# Table of substitution energy, change in volume per atom and distance to the site's neighbours, point defects in crystals that contain nitrogen

Calculated substitution energy, change in volume per atom and distance to the site's neighbours for 9 point defects in crystals that contain nitrogen follow. Method: LDA, program: VASP.

| crystal | crystal structure | defect | substitution energy (eV) | change in volume (%) | mean distance to neighbours (Å) |
|---|---|---|---|---|---|
| Sc2Al2InN5 | R3m | Co-doped, cell of 40 atoms | 3.2 | -0.7 | 2.07 |
| ZrHfTiN3 | P3m1 | Pb-doped, cell of 24 atoms | 7.9 | 4.1 | 2.40 |
| MgGeN2 | Pna2_1 | In-doped, cell of 32 atoms | 3.8 | 2.7 | 2.18 |
| HfN | rock salt | Mo-doped, cell of 32 atoms | 3.0 | -0.8 | 2.25 |
| Sc3In2N5 | Immm | Al-doped, cell of 30 atoms | 2.2 | -1.4 | 2.14 |
| MoN | P6_3/mmc | Bi-doped, cell of 32 atoms | 6.7 | 3.8 | 2.36 |
| Si2GeN4 | R3m | Sb-doped, cell of 28 atoms | 4.0 | 3.9 | 2.01 |
| TiMoN2 | P-6m2 | O-doped, cell of 36 atoms | -1.2 | 0.1 | 2.15 |
| GaInN2 | P3m1 | Pb-doped, cell of 36 atoms | 2.3 | 1.1 | 2.18 |

Substitution energy and change in volume per atom tend to rise together: where substitution energy is higher, change in volume per atom is usually larger. The tendency does not hold for Co-doped Sc2Al2InN5 and Pb-doped GaInN2. Despite a higher substitution energy (3.2 eV against 2.3 eV), Co-doped Sc2Al2InN5 has a smaller change in volume per atom, -0.7 % against 1.1 %. At the top of the substitution energy range is Pb-doped ZrHfTiN3 with 7.9 eV. At the bottom is O-doped TiMoN2 with -1.2 eV. Defects are neutral, and the pure elements serve as the source and sink for exchanged atoms.